Crystals that contain niobium: Fermi velocity and mean nearest-neighbour distance from calculation

Using PBEsol as implemented in CP2K 2026.2, we computed the Fermi velocity and mean nearest-neighbour distance of 12 crystals that contain niobium, and the table shows them side by side.

| crystal | mean Fermi velocity (×10⁵ m/s) | mean nearest-neighbour distance (Å) |
|---|---|---|
| NbN (wurtzite) | 3.4 | 1.98 |
| Nb2CN (P3m1) | 3.7 | 2.02 |
| NbMoN2 (Pmm2) | 4.7 | 2.20 |
| TaNbGe (P3m1) | 4.2 | 2.65 |
| NbAl2Pt (I-4m2) | 3.3 | 2.70 |
| NbMo (R-3m) | 6.1 | 2.72 |
| NbRhIr2 (P4/mmm) | 6.1 | 2.74 |
| Nb2Ag (Fmmm) | 4.8 | 2.75 |
| YNbPt2 (Amm2) | 3.3 | 2.76 |
| NbGe2 (I4/mmm) | 6.8 | 2.78 |
| NbPt3 (Cu3Au type) | 2.6 | 2.80 |
| YNb (WC type) | 2.9 | 3.16 |

As far as this table goes, Fermi velocity and mean nearest-neighbour distance appear unrelated.